Using LAMMPS 22 Jul 2025 at the EAM level, we calculated the outward shift of the neighbours and maximum shift of a host atom of 10 point defects in crystals that contain copper. The table summarizes the results.

| crystal | crystal structure | defect | mean outward shift of neighbours (Å) | max. shift of a host atom (Å) |
|---|---|---|---|---|
| Cu3Ag | Cu3Au type | Cu vacancy, cell of 31 atoms | -0.011 | 0.16 |
| Mg2Cu3Au | R-3m | Cu vacancy, −0.75% biaxial strain in the (0001) plane, cell of 23 atoms | -0.036 | 0.13 |
| Al2Cu | antifluorite | Al-on-Cu antisite, cell of 24 atoms | 0.101 | 0.10 |
| Ta2Cu3Ag | P3m1 | Cu-on-Ag antisite, cell of 24 atoms | -0.025 | 0.08 |
| AlCu3 | Cu3Au type | Al-on-Cu antisite (site 2 of 2), cell of 32 atoms | 0.026 | 0.08 |
| Al4Cu | I4/mmm | Al-on-Cu antisite, cell of 25 atoms | 0.038 | 0.07 |
| CuPt | R-3m | Cu vacancy, cell of 31 atoms | -0.041 | 0.07 |
| AlCu2Ag | P3m1 | Ag vacancy, cell of 35 atoms | -0.049 | 0.06 |
| MgCu2 | cubic Laves | Cu vacancy, cell of 23 atoms | -0.045 | 0.05 |
| Cu3Au5 | I4/mmm | Au-on-Cu antisite (next to 8 Au and 4 Cu), cell of 32 atoms | 0.041 | 0.04 |

The maximum shift of a host atom and the outward shift of the neighbours show no clear relation in this table. The 4 crystals that contain aluminium have a mean outward shift of the neighbours of 0.029 Å, the others one of -0.019 Å. The Al-on-Cu antisite in Al2Cu has the largest outward shift of the neighbours in the table at 0.101 Å, while the Ag vacancy in AlCu2Ag has the smallest at -0.049 Å.